The table gives elastic constant C33, elastic constant C11, formation energy and elastic constant C12 for 11 crystals of space group R-3m, calculated with PET-MAD-S 1.6 in UPET 0.3.1.

```
crystal     C33 (GPa)  C11 (GPa)  formation energy (eV/atom)  C12 (GPa)
HfZnN2         340.37      447.3                     -1.1377     130.24
Ag4PbSb2        73.94      103.4                      0.0114      54.91
YGa4N5         475.16      414.0                     -0.4677     163.87
Mg4GaSb         91.66       89.5                     -0.3076      24.36
YIn4N5         341.24      334.1                     -0.3700     113.34
Cs3RbI2Br2      12.19       16.4                     -2.0002       4.73
Al7Tl          107.35      107.6                      0.1361      59.17
Cs2Rb2PI         9.80       13.4                     -0.8183       7.73
Zn2TeSe        116.63      112.2                     -0.3781      47.29
Zn3CdAu4       168.68       82.8                     -0.1021      82.34
YAl4N5         560.34      445.9                     -1.4001     138.99
```

The elastic constant C11 and the formation energy show no obvious connection here. Along YAl4N5 -1.4001 eV/atom, YGa4N5 -0.4677 eV/atom, YIn4N5 -0.3700 eV/atom only one element changes, moving down its group. Each step raises the formation energy.